This entry covers 9 crystals of space group P4/nmm that contain carbon. Their formation energy and lattice parameter c were calculated with r2SCAN, using the unnamed code.

| crystal | formation energy (eV/atom) | c (Å) |
|---|---|---|
| ZrHfC2 | -1.1005 | 9.352 |
| HfTiC2 | -1.0393 | 8.960 |
| HfTaC2 | -0.9503 | 9.079 |
| ZrTaC2 | -0.9065 | 9.155 |
| ZrCoBC | -0.6721 | 7.405 |
| NbAlC | -0.3144 | 7.801 |
| LaRuC | -0.1060 | 8.440 |
| CaGaC | 0.2526 | 7.930 |
| LiNiBC | 0.4705 | 7.580 |

The formation energy ranges from -1.1005 eV/atom for ZrHfC2 to 0.4705 eV/atom for LiNiBC. Crystals with a larger lattice parameter c mostly have a lower formation energy. The tendency has exceptions. Compare CaGaC with ZrCoBC. The lattice parameter c of CaGaC is larger, at 7.930 Å versus 7.405 Å. Its formation energy, at 0.2526 eV/atom versus -0.6721 eV/atom, is higher all the same. The 3 crystals that contain hafnium have a mean formation energy of -1.0300 eV/atom. The others have a mean of -0.2127 eV/atom.